# Crystals that contain cobalt: density and net spin moment per atom

We calculated the density and net spin moment per atom of 13 crystals that contain cobalt. The method was PBEsol. The program was VASP. The results are collected in the table below.

| crystal | structure | density (g/cm³) | net moment per atom (μB) |
|---|---|---|---|
| CoPt5Si2Ge | Pm | 15.25 | 0.1 |
| Al8Co3Cu3Pt2 | Pmm2 | 7.99 | 0.1 |
| ZrHfCoNi3Si4 | P2 | 7.73 | 0.1 |
| Ba4CoCuHg2O8 | I4/mmm | 6.97 | 0.1 |
| InCo4Bi | P-6m2 | 11.08 | 0.6 |
| TaAlCo6 | P-6m2 | 10.27 | 0.7 |
| MnCo2NiPd12 | I4/mmm | 11.32 | 0.7 |
| Mn2CoCuGe2 | P-6m2 | 8.60 | 0.9 |
| MnCoS | P-43m | 6.09 | 1.2 |
| FeCoPt2 | Pmm2 | 15.93 | 1.3 |
| Co7Ru | Im-3m | 9.61 | 1.7 |
| FeCo2 | P-3m1 | 9.02 | 1.9 |
| Mn2Fe5Co3 | P4/mmm | 8.66 | 1.9 |

Next, compare the density with the net spin moment per atom. In this table, the two show no clear relation. Which crystal has the highest density? The answer is FeCoPt2, with 15.93 g/cm³. The lowest density is found for MnCoS, with 6.09 g/cm³. Calculations like these cannot tell us whether every one of these crystals can be made. Some of them exist only on paper.